## Crystals that contain tungsten: density and volume per atom

Values: density and volume per atom of 15 crystals that contain tungsten, obtained from SCAN calculations run in VASP 6.6.1. Mean atomic mass comes from the formula, not from the calculations.

```
crystal    structure  mean atomic mass (u)  density (g/cm³)  volume per atom (Å³)
NbW2MoC4        Pmm2                  75.6             11.8                10.599
CaWO4         I4_1/a                  48.0              6.2                12.889
WSi2          P6_222                  80.0             10.1                13.189
CoW        CsCl type                 121.4             15.2                13.240
WMoSi2Ge2         Cm                  80.2              9.5                14.073
RuW          WC type                 142.5             16.5                14.303
VW              Cmmm                 117.4             13.6                14.315
W4MoAs4C        P3m1                 114.3             13.0                14.601
WO3           P6/mmm                  58.0              6.4                14.955
TiW4            R-3m                 156.6             16.9                15.421
TaW4            R-3m                 183.3             19.2                15.812
Zr2HfWSi4         Pm                  82.1              8.4                16.254
TaW        CsCl type                 182.4             18.5                16.410
Ba2WMoO8         I-4                  56.9              5.7                16.651
AlWSe4          Cmmm                  87.8              6.6                22.217
```

The highest density belongs to TaW4 (19.2 g/cm³), the lowest to Ba2WMoO8 (5.7 g/cm³). Where the density is higher, the mean atomic mass tends to be higher too.

Compare NbW2MoC4 and AlWSe4: the density is 11.8 g/cm³ against 6.6 g/cm³, so higher for NbW2MoC4, but the mean atomic mass of NbW2MoC4, 75.6 u, is lower than the 87.8 u of AlWSe4. Volume per atom is 22.217 Å³ for AlWSe4 and 10.599 Å³ for NbW2MoC4. This difference is why AlWSe4 is less dense despite its heavier atoms.